**Calculated band gap and effective electron mass for crystals of space group R-3m**

With LDA in Elk, the band gap and effective electron mass were calculated for 7 crystals of space group R-3m. The results are listed in the table. Before these calculations, the structures had been relaxed with PBEsol. The column of mean atomic mass comes from the formula, not from the calculations.

```
crystal  band gap (eV)  mean atomic mass (u)  electron mass (mₑ)
Na2HCl            3.72                    21                 0.5
MgGeN2            2.27                    31                 0.4
ScInN2            1.78                    47                 0.7
LiSbS2            0.85                    48                 0.3
LiSbTe2           0.65                    96                 0.1
YIn4N5            0.55                    62                 0.1
LiSbSe2           0.50                    72                 0.2
```

The band gap ranges from 0.50 eV for LiSbSe2 to 3.72 eV for Na2HCl. On the whole, the mean atomic mass is lower in crystals whose band gap is larger. The trend is not without exceptions. Against this tendency, the mean atomic mass of LiSbTe2 (96 u) is higher than that of YIn4N5 (62 u), although LiSbTe2 has a larger band gap (0.65 eV against 0.55 eV). If only the 3 crystals that contain antimony are taken, the mean band gap is 0.67 eV. For the others, the mean is 2.08 eV.